## Crystals that contain sulfur compared by minimum optical phonon frequency, minimum direct gap, maximum zone-centre phonon frequency without LO shift and mean nearest-neighbour distance

For 12 crystals that contain sulfur we computed the minimum optical phonon frequency, minimum direct gap, maximum zone-centre phonon frequency without LO shift and mean nearest-neighbour distance at the PBE+D3(BJ) level in SIESTA 5.4.2. The results are given in the following table.

| crystal | structure | min. optical phonon at Γ (cm⁻¹) | minimum direct gap (eV) | max. phonon at Γ, no LO shift (cm⁻¹) | mean nearest-neighbour distance (Å) |
|---|---|---|---|---|---|
| Mg2SeS | P3m1 | 57.9 | 2.9 | 382 | 2.494 |
| MgZnSeS | P3m1 | 64.6 | 2.2 | 365 | 2.422 |
| SiS2 | P6_222 | -73.6 | 1.9 | 579 | 2.159 |
| Cd2HgSeS2 | P3m1 | 16.3 | 0.2 | 287 | 2.573 |
| Mg7Se6S | Imm2 | 19.6 | 2.7 | 366 | 2.544 |
| Zn3HgS4 | P-4m2 | 35.1 | 1.3 | 325 | 2.378 |
| ZnS | wurtzite | 78.2 | 2.4 | 339 | 2.344 |
| ZnHgSeS | P3m1 | 28.1 | 0.4 | 298 | 2.441 |
| Li2Bi2SO3 | Imm2 | -87.4 | 1.9 | 436 | 2.276 |
| Zn2SeS | P3m1 | 47.8 | 1.7 | 354 | 2.378 |
| Zn4SeS3 | P3m1 | 44.6 | 1.9 | 361 | 2.336 |
| MgCdTeS | P3m1 | 39.9 | 0.7 | 358 | 2.558 |

Of all the crystals listed, Mg2SeS has the largest minimum direct gap at 2.9 eV, while Cd2HgSeS2 has the smallest at 0.2 eV. The minimum direct gap and the maximum zone-centre phonon frequency without LO shift mostly move together here. A crystal with a larger minimum direct gap usually also has a higher maximum zone-centre phonon frequency without LO shift. One exception is Mg7Se6S compared with SiS2: Mg7Se6S has the larger minimum direct gap of the two (2.7 eV against 1.9 eV), yet its maximum zone-centre phonon frequency without LO shift is lower (366 cm⁻¹ against 579 cm⁻¹). We see this again when comparing ZnS with Li2Bi2SO3. The minimum direct gap is 2.4 eV for ZnS and 1.9 eV for Li2Bi2SO3, and the maximum zone-centre phonon frequency without LO shift is 339 cm⁻¹ and 436 cm⁻¹ respectively, so ZnS combines the larger minimum direct gap with the lower maximum zone-centre phonon frequency without LO shift of the two. On average, the minimum direct gap is 0.6 eV for the 3 crystals that contain mercury and 2.0 eV for all others. In the phonon table, negative frequencies stand for imaginary ones, which means the structure is not stable in this form.